**Single layers: minimum direct gap and effective electron mass**

For 11 single layers, the minimum direct gap and effective electron mass were computed at the PBEsol level with FLEUR. The table gives the results. Structures used here come from earlier relaxations with r2SCAN.

| crystal | minimum direct gap (eV) | electron mass (mₑ) |
|---|---|---|
| AlCl3 | 5.56 | 1.28 |
| BN | 4.65 | 0.93 |
| MgI2 | 4.00 | 0.39 |
| CdF2 | 3.84 | 0.55 |
| CdBr2 | 3.23 | 0.36 |
| GaN | 2.57 | 0.24 |
| PdS2 | 1.65 | 0.75 |
| ScGeBiS4 | 1.33 | 0.33 |
| Ga2TeSe | 1.24 | 0.15 |
| ScGeBiSe4 | 1.14 | 0.23 |
| In2TeSe | 1.12 | 0.17 |

Of all entries, AlCl3 has the largest effective electron mass, 1.28 mₑ, and Ga2TeSe the smallest, 0.15 mₑ. The table shows a tendency for the effective electron mass to rise along with the minimum direct gap. An exception appears between MgI2 (minimum direct gap 4.00 eV, effective electron mass 0.39 mₑ) and PdS2 (minimum direct gap 1.65 eV, effective electron mass 0.75 mₑ). The minimum direct gap is larger for MgI2, but its effective electron mass is smaller. The mean effective electron mass is 0.18 mₑ for the 3 crystals that contain selenium and 0.60 mₑ for the remaining ones.